This table holds calculated minimum direct gap, mean nearest-neighbour distance and density for 10 crystals that contain nitrogen. The method was optB88-vdW, and the program SIESTA 5.4.2. The mean atomic mass in the table is not a result of the calculations. It follows directly from the chemical formula.

```
crystal           minimum direct gap (eV)  mean atomic mass (u)  mean nearest-neighbour distance (Å)  density (g/cm³)
Hf3N2O3 (Cmcm)                       3.35                  76.4                               2.0951              9.0
Zn2GaPN4 (I-4)                       2.96                  35.9                               1.8122              5.4
AlB3N4 (Imm2)                        2.68                  14.4                               1.5143              2.3
Sr2NCl (R-3m)                        2.04                  56.2                               2.7431              4.1
Si3Ge3N8 (Imm2)                      1.91                  29.6                               1.8855              5.2
AlBPN (P3m1)                         1.50                  20.7                               1.7908              2.9
ZrSnN2Cl2 (C2/m)                     1.37                  51.5                               2.3500              4.7
GaAs3N4 (P3m1)                       0.69                  43.8                               2.0036              4.5
YGaIn2N4 (Pm)                        0.68                  55.5                               2.1035              5.9
TaSbN2O (Fmmm)                       0.34                  69.3                               2.0920              8.6
```

In general, the mean atomic mass is higher where the density is higher. An exception is found in Zn2GaPN4 and Sr2NCl: the density of Zn2GaPN4 is higher (5.4 g/cm³ against 4.1 g/cm³), but its mean atomic mass of 35.9 u is lower than the 56.2 u of Sr2NCl. Sr2NCl is the less dense of the two even though its atoms are heavier. The reason is that they take up more room, with a volume per atom of 23.02 Å³ against 10.98 Å³ for Zn2GaPN4. Since density is the mean atomic mass divided by the volume per atom, the larger volume outweighs the heavier atoms. Among these crystals the density is highest for Hf3N2O3 (9.0 g/cm³) and lowest for AlB3N4 (2.3 g/cm³).